For 14 crystals of space group Imma, the table gives the formation energy and maximum zone-centre phonon frequency without LO shift as calculated with SevenNet-l3i5 in SevenNet 0.13.0.

```
crystal     formation energy (eV/atom)  max. phonon at Γ, no LO shift (cm⁻¹)
LaYHf2O7                         -3.58                                755.43
MgZnSnO4                         -1.83                                654.59
AlInCdO4                         -1.92                                634.81
RbTeSeO6                         -0.93                                544.49
CsTeSeO6                         -0.93                                538.38
MnCoIr                            0.22                                423.44
LiVGaS4                          -0.81                                392.85
TiCoIr                           -0.47                                326.15
TaCoIr                           -0.39                                322.63
MgZnPd                           -0.55                                312.39
TiTaW                            -0.08                                298.81
ScFeCo                           -0.37                                254.65
VSbSe4                           -0.39                                228.90
BaZrPb2Se7                       -0.76                                186.71
```

The maximum zone-centre phonon frequency without LO shift ranges from 186.71 cm⁻¹ for BaZrPb2Se7 to 755.43 cm⁻¹ for LaYHf2O7. Crystals with a higher maximum zone-centre phonon frequency without LO shift mostly have a lower formation energy. The tendency fails for MnCoIr against BaZrPb2Se7: the maximum zone-centre phonon frequency without LO shift of MnCoIr is higher (423.44 cm⁻¹ versus 186.71 cm⁻¹), and still its formation energy is higher (0.22 eV/atom versus -0.76 eV/atom). If we take the 5 crystals that contain oxygen, their maximum zone-centre phonon frequency without LO shift averages 625.54 cm⁻¹. The rest average 305.17 cm⁻¹.